# Extinction coefficient at 193 nm and refractive index at 193 nm of crystals that contain aluminium

Here we have calculated the extinction coefficient at 193 nm and refractive index at 193 nm for 7 crystals that contain aluminium, using PBEsol as the method and Elk as the program, and collected the results in a table. The structures used here were not relaxed with the same method but had been relaxed beforehand with r2SCAN. We should keep in mind that the mean atomic mass is fixed by the formula and is therefore not a calculated result.

| crystal | structure | extinction coefficient at 193 nm | mean atomic mass (u) | refractive index at 193 nm |
|---|---|---|---|---|
| La2AlInO6 | R-3 | 0.98 | 51.6 | 2.6 |
| La2ScAlO6 | R-3 | 1.07 | 44.6 | 2.6 |
| Al2Mo3 | P4/mbm | 1.61 | 68.4 | 1.7 |
| Y3AlN | Pm-3m | 1.64 | 61.5 | 1.4 |
| Ta3NbAl12 | Im-3m | 2.98 | 60.0 | 1.3 |
| Lu2YAlN | P4/mmm | 1.59 | 96.0 | 1.2 |
| Ti3NbAl12 | Im-3m | 3.25 | 35.0 | 0.9 |

There is a clear inverse trend between the refractive index at 193 nm and the extinction coefficient at 193 nm. On the whole, the crystals with a higher refractive index at 193 nm show a lower extinction coefficient at 193 nm. An exception can be found in Y3AlN and Lu2YAlN. With 1.4, Y3AlN has a higher refractive index at 193 nm than Lu2YAlN with 1.2, yet its extinction coefficient at 193 nm (1.64) is higher than the extinction coefficient at 193 nm of Lu2YAlN (1.59).